## Calculated minimum direct gap, ionisation energy and electron affinity for films with (11-20) faces

So what's in the table: 17 films with (11-20) faces, with minimum direct gap, ionisation energy and electron affinity for each, worked out using PW91 in GPAW. The geometries come from an earlier relaxation with PBE.

```json
[
  {"crystal": "Li4IN(11-20)", "crystal structure": "R-3m", "film": "7.7 Å", "minimum direct gap (eV)": 1.67, "ionisation energy (eV)": 3.93, "electron affinity (eV)": 2.25},
  {"crystal": "In2BiSb(11-20)", "crystal structure": "R3m", "film": "4.8 Å", "minimum direct gap (eV)": 1.26, "ionisation energy (eV)": 4.47, "electron affinity (eV)": 3.52},
  {"crystal": "AlInCu2O4(11-20)", "crystal structure": "P-3m1", "film": "7.8 Å", "minimum direct gap (eV)": 0.29, "ionisation energy (eV)": 4.55, "electron affinity (eV)": 4.27},
  {"crystal": "GaInSb2(11-20)", "crystal structure": "R3m", "film": "11.4 Å", "minimum direct gap (eV)": 0.46, "ionisation energy (eV)": 4.58, "electron affinity (eV)": 4.13},
  {"crystal": "InCuO2(11-20)", "crystal structure": "R-3m", "film": "10.1 Å", "minimum direct gap (eV)": 0.22, "ionisation energy (eV)": 4.68, "electron affinity (eV)": 4.47},
  {"crystal": "Si3Ge4C(11-20)", "crystal structure": "P3m1", "film": "9.5 Å", "minimum direct gap (eV)": 0.29, "ionisation energy (eV)": 4.70, "electron affinity (eV)": 4.44},
  {"crystal": "SiSn(11-20)", "crystal structure": "R-3m", "film": "6.4 Å, H-capped", "minimum direct gap (eV)": 1.34, "ionisation energy (eV)": 4.75, "electron affinity (eV)": 3.49},
  {"crystal": "AlGaAsN(11-20)", "crystal structure": "R3m", "film": "7.1 Å", "minimum direct gap (eV)": 0.81, "ionisation energy (eV)": 4.91, "electron affinity (eV)": 4.12},
  {"crystal": "Al4Ga6Sb5P5(11-20)", "crystal structure": "–", "film": "9 Å, P at the surface", "minimum direct gap (eV)": 0.64, "ionisation energy (eV)": 4.93, "electron affinity (eV)": 4.39},
  {"crystal": "AlIn2AsP2(11-20)", "crystal structure": "P3m1", "film": "8.3 Å", "minimum direct gap (eV)": 1.44, "ionisation energy (eV)": 5.27, "electron affinity (eV)": 3.83},
  {"crystal": "Ga2PN(11-20)", "crystal structure": "P3m1", "film": "7.1 Å", "minimum direct gap (eV)": 1.06, "ionisation energy (eV)": 5.38, "electron affinity (eV)": 4.31},
  {"crystal": "InN(11-20)", "crystal structure": "wurtzite", "film": "3.6 Å", "minimum direct gap (eV)": 1.28, "ionisation energy (eV)": 5.53, "electron affinity (eV)": 4.46},
  {"crystal": "MgZnTe2(11-20)", "crystal structure": "P3m1", "film": "6.7 Å", "minimum direct gap (eV)": 2.30, "ionisation energy (eV)": 5.65, "electron affinity (eV)": 3.34},
  {"crystal": "MgZn3Se2S2(11-20)", "crystal structure": "P3m1", "film": "4.0 Å", "minimum direct gap (eV)": 3.06, "ionisation energy (eV)": 6.22, "electron affinity (eV)": 3.15},
  {"crystal": "MgZnSe2(11-20)", "crystal structure": "P3m1", "film": "4.1 Å", "minimum direct gap (eV)": 3.06, "ionisation energy (eV)": 6.31, "electron affinity (eV)": 3.25},
  {"crystal": "Mg2SeS(11-20)", "crystal structure": "P3m1", "film": "10.4 Å", "minimum direct gap (eV)": 3.02, "ionisation energy (eV)": 6.34, "electron affinity (eV)": 3.32},
  {"crystal": "Li2TaSbO6(11-20)", "crystal structure": "R-3", "film": "5.2 Å", "minimum direct gap (eV)": 2.44, "ionisation energy (eV)": 6.57, "electron affinity (eV)": 4.13}
]
```

With minimum direct gap at 1.26 eV and 1.28 eV, In2BiSb(11-20) and InN(11-20) are practically twins there, but not in electron affinity, where they have 3.52 eV and 4.46 eV. Crystals with a larger minimum direct gap mostly have a smaller electron affinity. One exception is InN(11-20) against GaInSb2(11-20): InN(11-20) has the larger minimum direct gap (1.28 eV versus 0.46 eV), but its electron affinity is larger, 4.46 eV versus 4.13 eV. Li2TaSbO6(11-20) and SiSn(11-20) don't follow it either: Li2TaSbO6(11-20) has the larger minimum direct gap, 2.44 eV to 1.34 eV for SiSn(11-20), but an electron affinity of 4.13 eV, which is larger than the 3.49 eV of SiSn(11-20).